### Computed effective hole mass, formation energy and mean nearest-neighbour distance of crystals that contain tin

The following table holds the effective hole mass, formation energy and mean nearest-neighbour distance of 11 crystals that contain tin. Each value was obtained from an r2SCAN calculation in VASP 6.6.1.

| crystal | hole mass (mₑ) | formation energy (eV/atom) | mean nearest-neighbour distance (Å) |
|---|---|---|---|
| Si14GeSn (P-42m) | 0.2 | 0.0456 | 2.3785 |
| Si18GeSn (Cm) | 0.2 | 0.0451 | 2.3621 |
| CdSnTe2 (R3m) | 0.4 | −0.2563 | 2.8949 |
| Si3Ge5Sn2C10 (C2) | 0.4 | 0.2533 | 1.9644 |
| Si7SnC8 (F-43m) | 0.6 | −0.1543 | 1.9003 |
| Zr3TiPd4Sn4 (P-43m) | 0.6 | −0.8059 | 2.7218 |
| ZrTiSnPb3O9 (Cm) | 0.7 | −2.3193 | 2.0694 |
| Sc2SnTe (I-42d) | 0.9 | −0.5301 | 2.8340 |
| Al2SnPbO6 (R3) | 1.8 | −2.3271 | 1.9654 |
| Si3SnO8 (P3m1) | 2.2 | −2.5536 | 1.6267 |
| Li2WSnO6 (R3) | 2.5 | −2.2399 | 1.9437 |

The formation energy and the effective hole mass broadly run in opposite directions. Compare Si3Ge5Sn2C10 with Si18GeSn. The formation energy is 0.2533 eV/atom for Si3Ge5Sn2C10 and 0.0451 eV/atom for Si18GeSn. The effective hole mass, however, is 0.4 mₑ for Si3Ge5Sn2C10 and 0.2 mₑ for Si18GeSn, so it is larger for Si3Ge5Sn2C10. With a formation energy of −2.3193 eV/atom, ZrTiSnPb3O9 is close to Al2SnPbO6 at −2.3271 eV/atom. Its effective hole mass of 0.7 mₑ, however, lies well apart from the 1.8 mₑ of Al2SnPbO6.